**Crystals of space group Cm, with calculated band gap and mean nearest-neighbour distance**

The table below lists band gap and mean nearest-neighbour distance for 14 crystals of space group Cm, calculated with LDA in VASP.

```
crystal,band gap (eV),mean nearest-neighbour distance (Å)
AlGaIn4As6,0.0,2.531
Hf3Nb3CrN7,0.0,2.111
Al2In3BN6,1.0,1.836
Al3In2CuO8,0.0,1.873
InAuSn,0.0,2.817
InCuSn,0.0,2.689
Bi3SbTe4S2,0.0,2.891
MgVPO6,2.1,1.646
ZrW3Si5,0.0,2.551
AlGa3AsPN2,0.0,2.069
InAgSn,0.0,2.812
Al2Ga2AsN3,0.0,1.994
TaNb5Bi6,0.0,2.836
In2SiGeO7,2.6,1.753
```

- A larger band gap mostly goes together with a smaller mean nearest-neighbour distance in this table.
- Against the tendency, In2SiGeO7 shows a larger band gap than MgVPO6 (2.6 eV against 2.1 eV) together with a larger mean nearest-neighbour distance (1.753 Å against 1.646 Å).
- The largest mean nearest-neighbour distance in the table is that of Bi3SbTe4S2, at 2.891 Å, and the smallest is that of MgVPO6, at 1.646 Å.
- The mean nearest-neighbour distance grows at each step of the series InCuSn 2.689 Å, InAgSn 2.812 Å, InAuSn 2.817 Å, in which one element descends its group.